For 12 crystals of four elements, the mean nearest-neighbour distance and density were calculated with PBEsol, using the unnamed plane-wave code, and are given in the following table.

| crystal | structure | mean nearest-neighbour distance (Å) | density (g/cm³) |
|---|---|---|---|
| GaInAsP | Cm | 2.43 | 5.05 |
| ZnPtTeSe | P4/mmm | 2.69 | 9.79 |
| Al6AsPN4 | P3m1 | 1.99 | 3.32 |
| MgCu3Se2S2 | P3m1 | 2.28 | 4.64 |
| ZrCoN2Cl | F222 | 1.99 | 4.85 |
| Ca3BPO3 | P6_3/mmc | 1.95 | 2.71 |
| Li8Ag4BiSb3 | P-43m | 2.83 | 6.16 |
| LiAl10CuO16 | P2/m | 1.84 | 3.90 |
| CaAlGaSe4 | I-4 | 2.47 | 4.22 |
| Ba2VAlO6 | Pmm2 | 2.01 | 6.18 |
| Co6PtRh4Ir | P1 | 2.53 | 12.92 |
| SiSnPbC | Cm | 2.26 | 7.33 |

The highest density in the table belongs to Co6PtRh4Ir, with 12.92 g/cm³, and the lowest to Ca3BPO3, with 2.71 g/cm³. The mean nearest-neighbour distance and the density tend to rise together across the table. A counterexample is provided by CaAlGaSe4 and Ba2VAlO6. The mean nearest-neighbour distance is 2.47 Å for CaAlGaSe4 and 2.01 Å for Ba2VAlO6, so that of CaAlGaSe4 is larger. The density is 4.22 g/cm³ for CaAlGaSe4 and 6.18 g/cm³ for Ba2VAlO6, so that of CaAlGaSe4 is lower. The tendency is also violated by GaInAsP relative to SiSnPbC. With 2.43 Å, the mean nearest-neighbour distance of GaInAsP is larger than the 2.26 Å of SiSnPbC, whereas the density of GaInAsP is lower, at 5.05 g/cm³ against 7.33 g/cm³. The mean density is 3.69 g/cm³ over the 3 crystals that contain phosphorus and 6.67 g/cm³ over the remaining ones.

It should be kept in mind that these calculations say nothing about whether all of the crystals can be made. Several of them exist only on paper.